The mean nearest-neighbour distance and maximum zone-centre phonon frequency without LO shift given here for 14 crystals of space group Amm2 are computed values. They come from SevenNet-0 calculations carried out with SevenNet. The column for mean atomic mass needs no calculation. The formula of each crystal determines it.

```
crystal    mean nearest-neighbour distance (Å)  max. phonon at Γ, no LO shift (cm⁻¹)  mean atomic mass (u)
Ge4Sn3Pb                                2.6892                                 187.6                 106.7
Y2Zr3Al3                                2.9708                                 277.9                  66.6
Ti3Al8W                                 2.7067                                 284.5                  45.3
Si5Ge3                                  2.3899                                 379.9                  44.8
TiTa2N3                                 2.2058                                 571.9                  75.3
GeSnO3                                  1.9791                                 657.5                  47.9
Y4ZrHfO10                               2.1373                                 690.9                  49.1
NbInPb2O6                               2.0568                                 712.6                  71.8
Sr2ZrHfO6                               2.1856                                 764.4                  54.1
BaCaHf2O6                               2.1614                                 768.7                  63.0
LaTaPb2O6                               2.0864                                 789.7                  83.0
Sr2YTaO6                                2.0984                                 800.9                  54.1
NaTa2AgO6                               2.1506                                 833.2                  58.9
Al3B5C                                  1.8363                                1044.0                  16.3
```

The mean nearest-neighbour distance generally decreases with increasing maximum zone-centre phonon frequency without LO shift. This holds for most, though not necessarily all, of the crystals. NaTa2AgO6 and GeSnO3 run against this trend. NaTa2AgO6 has the higher maximum zone-centre phonon frequency without LO shift (833.2 cm⁻¹ against 657.5 cm⁻¹). Yet its mean nearest-neighbour distance is larger, at 2.1506 Å against 1.9791 Å. The maximum zone-centre phonon frequency without LO shift of Al3B5C is the highest in this set, at 1044.0 cm⁻¹. At the other end, Ge4Sn3Pb has a maximum zone-centre phonon frequency without LO shift of 187.6 cm⁻¹.